**A table of crystals of space group Pm that contain phosphorus with their maximum zone-centre phonon frequency without LO shift and minimum optical phonon frequency**

The table covers 11 crystals of space group Pm that contain phosphorus. Its columns give the maximum zone-centre phonon frequency without LO shift and minimum optical phonon frequency, computed with PET-MAD-S 1.6 in UPET. The mean atomic mass is not a calculated result. It follows directly from the formula.

| crystal | max. phonon at Γ, no LO shift (cm⁻¹) | mean atomic mass (u) | min. optical phonon at Γ (cm⁻¹) |
|---|---|---|---|
| Si5SnP8 | 562.4 | 36.2 | -91.35 |
| GaSbAsP | 346.2 | 74.3 | 30.17 |
| In6Sb3As2P | 292.5 | 102.9 | 34.14 |
| GaAuAsP | 362.4 | 93.1 | 35.40 |
| Ga3In3Sb5P | 299.9 | 99.5 | 38.34 |
| In2AsP | 313.3 | 83.9 | 42.92 |
| Ga6Sb3AsP2 | 335.1 | 76.7 | 49.63 |
| Al4Sb2AsP | 398.2 | 57.2 | 62.91 |
| Y2GaBP4 | 696.4 | 47.8 | 79.05 |
| Al2Ga2PN3 | 662.9 | 33.3 | 125.17 |
| Al4PN3 | 733.1 | 22.6 | 181.81 |

Here mean atomic mass and maximum zone-centre phonon frequency without LO shift mostly move in opposite directions. A higher mean atomic mass usually comes with a lower maximum zone-centre phonon frequency without LO shift. GaAuAsP and Ga6Sb3AsP2 break the pattern. With 93.1 u against 76.7 u, GaAuAsP has the higher mean atomic mass. Its maximum zone-centre phonon frequency without LO shift of 362.4 cm⁻¹ is higher than the 335.1 cm⁻¹ of Ga6Sb3AsP2. Al4PN3 has the highest maximum zone-centre phonon frequency without LO shift in the table, at 733.1 cm⁻¹. In6Sb3As2P has the lowest maximum zone-centre phonon frequency without LO shift, at 292.5 cm⁻¹. For the 6 crystals that contain arsenic, the maximum zone-centre phonon frequency without LO shift averages 341.3 cm⁻¹. For all the others it averages 590.9 cm⁻¹.

Read the minus signs with care. A negative entry here is an imaginary frequency, and it tells us that the structure is unstable as it stands.